**Calculated values: product of resistivity and mean free path, bulk modulus and Poisson's ratio of crystals that contain copper**

The table lists the calculated product of resistivity and mean free path, bulk modulus and Poisson's ratio of 11 crystals that contain copper, obtained with PBEsol in the unnamed code.

```
crystal    structure  resistivity × mean free path (×10⁻¹⁶ Ω m²)  bulk modulus (GPa)  Poisson's ratio
Ta2CuIr       I4/mmm                                         8.6               245.0           0.3612
Cu2AgPt       I4/mmm                                        10.6               181.5           0.3655
In2CuAg        P-3m1                                         8.1                76.7           0.4210
In2CoCu      Heusler                                         8.8               127.2           0.3657
Al2CuRh3      P4/mmm                                        11.0               213.4           0.2955
Ti2AlCu         P3m1                                        18.9               118.2           0.3051
Al4CuRh         I422                                         9.9               126.5           0.3659
MgZn2Cu       P4/mmm                                         9.9                80.5           0.3159
Al3NiCuRh       Amm2                                        10.9               151.4           0.3320
TiAlCuRh       F-43m                                        10.6               178.7           0.3595
TaCuW2          P4mm                                        17.0               254.6           0.3157
```

In general, the product of resistivity and mean free path is smaller for crystals whose Poisson's ratio is higher. Compared with Ta2CuIr, Al4CuRh has the higher Poisson's ratio (0.3659 against 0.3612), yet its product of resistivity and mean free path is larger, at 9.9 ×10⁻¹⁶ Ω m² against 8.6 ×10⁻¹⁶ Ω m². Among these crystals, Ti2AlCu has the largest product of resistivity and mean free path, at 18.9 ×10⁻¹⁶ Ω m², and In2CuAg the smallest product of resistivity and mean free path, at 8.1 ×10⁻¹⁶ Ω m². For MgZn2Cu and TaCuW2, the Poisson's ratio is almost the same (0.3159, 0.3157), while the product of resistivity and mean free path differs clearly (9.9 ×10⁻¹⁶ Ω m², 17.0 ×10⁻¹⁶ Ω m²).